**Minimum direct gaps of crystals that contain magnesium**

What follows are the calculated minimum direct gaps of 8 crystals that contain magnesium. The method was PBEsol, and the program was FLEUR. These calculations start from structures relaxed with LDA. The mean atomic mass needs no simulation. Each formula determines it.

```
crystal    structure  minimum direct gap (eV)  mean atomic mass (u)
BaMg2Bi2       P-3m1                      0.7                 120.8
MgHgSe2          R3m                      0.3                  95.7
Mg4CdHgO6       P2/m                      1.5                  42.2
MgZn2CdO4       P4mm                      2.0                  41.4
MgGa2O4       spinel                      3.5                  32.5
MgZnO2          P3m1                      1.8                  30.4
MgZnF4          Cmmm                      5.1                  27.6
MgBe2P2        P-3m1                      2.7                  20.9
```

Of all the crystals here, MgZnF4 has the largest minimum direct gap, at 5.1 eV. MgHgSe2 has the smallest, at 0.3 eV. In most cases, the crystals with the higher mean atomic mass show the smaller minimum direct gap. BaMg2Bi2 and MgHgSe2 go against this tendency. BaMg2Bi2 has the higher mean atomic mass, 120.8 u against 95.7 u. Yet its minimum direct gap is larger, 0.7 eV against 0.3 eV.